## Calculated gap between filled and empty levels and maximum shift of a host atom for point defects in crystals that contain sulfur

For 9 point defects in crystals that contain sulfur, the gap between filled and empty levels and maximum shift of a host atom were calculated with PBE, using GPAW, and are collected in the following table.

| crystal | crystal structure | defect | gap between filled and empty levels (eV) | max. shift of a host atom (Å) |
|---|---|---|---|---|
| ZnS | P6_3mc | S vacancy (site 2 of 3), cell of 35 atoms | 1.840 | 0.8 |
| Hf3Se2S4 | – | S-on-Se antisite (site 1 of 2), sheet, cell of 27 atoms | 1.024 | 0.0 |
| GaInS2 | – | S vacancy (next to 3 Ga), sheet, cell of 35 atoms | 0.783 | 0.2 |
| HfTiS4 | Pc | Hf-on-Ti antisite, cell of 24 atoms | 0.651 | 0.1 |
| Cd2HgSeS2 | P3m1 | Hg-on-Cd antisite (next to 3 S and 1 Se), cell of 24 atoms | 0.099 | 0.0 |
| Lu2CdS4 | spinel | Cd vacancy, cell of 27 atoms | 0.000 | 0.0 |
| AlGaCu2S4 | I-4 | Cu vacancy (site 1 of 2), +2.25% biaxial strain in the (001) plane, cell of 31 atoms | 0.000 | 0.1 |
| Ge2SeS | – | Se-on-Ge antisite (next to 1 S and 2 Se), sheet, cell of 32 atoms | 0.000 | 0.4 |
| Zn2TeS | P-4m2 | Zn vacancy, cell of 31 atoms | 0.000 | 0.3 |

No clear tendency is found when the gap between filled and empty levels is compared with the maximum shift of a host atom in this set.